The table below gives the elastic constant C12, volume per atom and shear modulus for 13 crystals of three elements, all of them calculated with PBEsol in GPAW.

| crystal | structure | C12 (GPa) | volume per atom (Å³) | shear modulus (GPa) |
|---|---|---|---|---|
| TaMoC2 | P4/mmm | 304.81 | 10.6 | 213.2 |
| AlOs2Mo | Heusler | 235.19 | 14.1 | 123.4 |
| NaTaO3 | cubic perovskite | 71.81 | 12.3 | 116.0 |
| ScTaO4 | I4_1md | 25.20 | 11.8 | 92.6 |
| Al2CuIr | P-6m2 | 93.88 | 13.8 | 73.6 |
| MgZnO2 | R3m | 103.81 | 11.9 | 42.1 |
| LiInSn | half-Heusler | 28.18 | 24.7 | 24.4 |
| ZnCd3Te4 | P-43m | 37.43 | 32.3 | 16.4 |
| CdHg3Te4 | P-43m | 36.75 | 34.4 | 14.0 |
| CsMgSb | P4/nmm | 6.53 | 35.2 | 12.6 |
| KNaCl2 | P4/mmm | 21.15 | 26.5 | 11.9 |
| TiAg4S4 | I-42m | 55.53 | 21.0 | 11.8 |
| KTlCl2 | P-3m1 | 16.70 | 30.9 | 8.1 |

As a rule, though not without exception, a crystal with a higher shear modulus has a smaller volume per atom here. I find a departure from this tendency in ZnCd3Te4 and TiAg4S4. The shear modulus is 16.4 GPa for ZnCd3Te4 and 11.8 GPa for TiAg4S4, so it is higher for ZnCd3Te4, yet the volume per atom of ZnCd3Te4, 32.3 Å³, is larger than the 21.0 Å³ of TiAg4S4. A further exception is found for AlOs2Mo and MgZnO2: AlOs2Mo has the higher shear modulus (123.4 GPa against 42.1 GPa), yet its volume per atom of 14.1 Å³ is larger than the 11.9 Å³ of MgZnO2. I find the highest shear modulus for TaMoC2 (213.2 GPa) and the lowest shear modulus for KTlCl2 (8.1 GPa).